For 11 crystals that contain potassium, the density, formation energy and mean nearest-neighbour distance were calculated with PBE using CP2K. The results are tabulated below. The mean atomic mass was added from the formula and did not come from the calculations. PBE usually gives volumes slightly larger than measured, and so densities slightly too low.

| crystal | density (g/cm³) | mean atomic mass (u) | formation energy (eV/atom) | mean nearest-neighbour distance (Å) |
|---|---|---|---|---|
| K2Pt4Se3S3 (Cm) | 6.485 | 99 | -0.6706 | 2.555 |
| KTlI2 (P-3m1) | 4.476 | 124 | -1.1843 | 3.588 |
| K2WBr2Cl4 (I4/mmm) | 3.533 | 63 | -1.2757 | 2.676 |
| KLuSn2O6 (Amm2) | 6.477 | 55 | -1.8301 | 2.150 |
| KLaSn2O6 (P4/mmm) | 6.017 | 51 | -1.9291 | 2.223 |
| KLaSn2O6 (Amm2) | 6.004 | 51 | -1.9294 | 2.213 |
| KCrP2O7 (C2) | 2.542 | 24 | -2.1822 | 1.699 |
| KZr2BiO6 (Pmm2) | 5.891 | 53 | -2.5996 | 2.159 |
| KNaGeF6 (F-43m) | 2.874 | 28 | -2.6700 | 2.016 |
| KLaZr2O6 (I-42m) | 5.359 | 46 | -3.1639 | 2.216 |
| KLaHf2O6 (Amm2) | 7.546 | 63 | -3.3301 | 2.192 |

Of the crystals in the table, KTlI2 had the largest mean nearest-neighbour distance (3.588 Å) and KCrP2O7 the smallest mean nearest-neighbour distance (1.699 Å). Crystals with a higher mean atomic mass mostly had a larger mean nearest-neighbour distance as well. KLuSn2O6 and KLaZr2O6 were one exception. Although KLuSn2O6 had the higher mean atomic mass (55 u, against 46 u for KLaZr2O6), its mean nearest-neighbour distance of 2.150 Å was smaller than the 2.216 Å of KLaZr2O6. Another exception was found for KLaHf2O6 and KLaSn2O6 (P4/mmm). KLaHf2O6 showed a higher mean atomic mass than KLaSn2O6 (P4/mmm), 63 u against 51 u, while its mean nearest-neighbour distance was smaller, 2.192 Å against 2.223 Å.